For 11 point defects in crystals that contain germanium, PET-OMat-S+D3(BJ) calculations in UPET yield the outward shift of the neighbours and defect formation energy shown in the table.

```
crystal	crystal structure	defect	mean outward shift of neighbours (Å)	defect formation energy (eV)
Si2GeSn3N8	Pm	Si-on-Sn antisite (site 1 of 3), cell of 28 atoms	-0.3	-3.097
Ge3Sn3N8	C2	N vacancy (site 2 of 4), cell of 27 atoms	-0.1	1.149
Si5GeN8	Pm	N vacancy (site 5 of 8), cell of 27 atoms	-0.1	4.179
RuGe	CsCl type	Ru vacancy, cell of 31 atoms	-0.1	1.658
SiGe5N8	Pm	N vacancy (site 1 of 8), cell of 27 atoms	-0.1	3.178
Si9Ge3N16	P1	N vacancy (site 3 of 16), cell of 27 atoms	0.0	5.369
Ge3N4	P31c	Ge vacancy (site 1 of 2), cell of 27 atoms	0.0	8.787
TiPtGe	half-Heusler	Ge-on-Pt antisite, cell of 24 atoms	0.0	3.811
Ti2Ge2SeS	P4mm	Ge-on-Ti antisite (next to 4 Ge, 1 S and 4 Se), cell of 24 atoms	0.0	3.644
Si3Ge3N8	R3	Si vacancy, cell of 27 atoms	0.2	10.114
SiGe3O8	P2/m	Si vacancy, cell of 47 atoms	0.2	14.138
```

In general, where the outward shift of the neighbours is larger, the defect formation energy is higher too. The Ge-on-Ti antisite in Ti2Ge2SeS and the N vacancy in Si5GeN8 go the other way. The Ge-on-Ti antisite in Ti2Ge2SeS has the larger outward shift of the neighbours, 0.0 Å against −0.1 Å, and still its defect formation energy is lower, 3.644 eV against 4.179 eV. The energies listed are for neutral defects, with the pure elements as the source and sink of atoms.